The table that follows gives calculated values of electron affinity, minimum direct gap and mean nearest-neighbour distance for 9 films with (11-20) faces. All calculations were run in SIESTA with PBEsol+D3.

\begin{tabular}{lrrrrr}
\hline
crystal & crystal structure & film & electron affinity (eV) & minimum direct gap (eV) & mean nearest-neighbour distance (Å) \\
\hline
Zn3Te2Se(11-20) & P3m1 & 8.5 Å & 3.5 & 1.941 & 2.5197 \\
CdO(11-20) & wurtzite & 9.1 Å & 5.3 & 0.654 & 2.1534 \\
InN(11-20) & wurtzite & 9.0 Å & 4.9 & 0.564 & 2.1310 \\
MgGeN2(11-20) & P3m1 & 9.6 Å & 3.9 & 0.735 & 1.8693 \\
LaAuO2(11-20) & R-3m & 7.8 Å & 1.4 & 2.582 & 2.0734 \\
CdTe(11-20) & wurtzite & 6.9 Å & 3.3 & 2.094 & 2.7697 \\
CdS(11-20) & wurtzite & 6.2 Å & 3.7 & 2.253 & 2.4744 \\
MgZnSe2(11-20) & R3m & 4.1 Å & 3.1 & 2.945 & 2.4306 \\
GaInSb2(11-20) & P3m1 & 6.8 Å & 4.3 & 0.962 & 2.6993 \\
\hline
\end{tabular}

Within this set, MgZnSe2(11-20) shows the largest minimum direct gap and InN(11-20) the smallest. Broadly speaking, electron affinity and minimum direct gap move in opposite directions: the crystals whose electron affinity is larger mostly show a smaller minimum direct gap. The tendency is not without exceptions. Thus CdO(11-20) has a larger electron affinity than InN(11-20) (5.3 eV against 4.9 eV), yet its minimum direct gap is larger: 0.654 eV compared with 0.564 eV.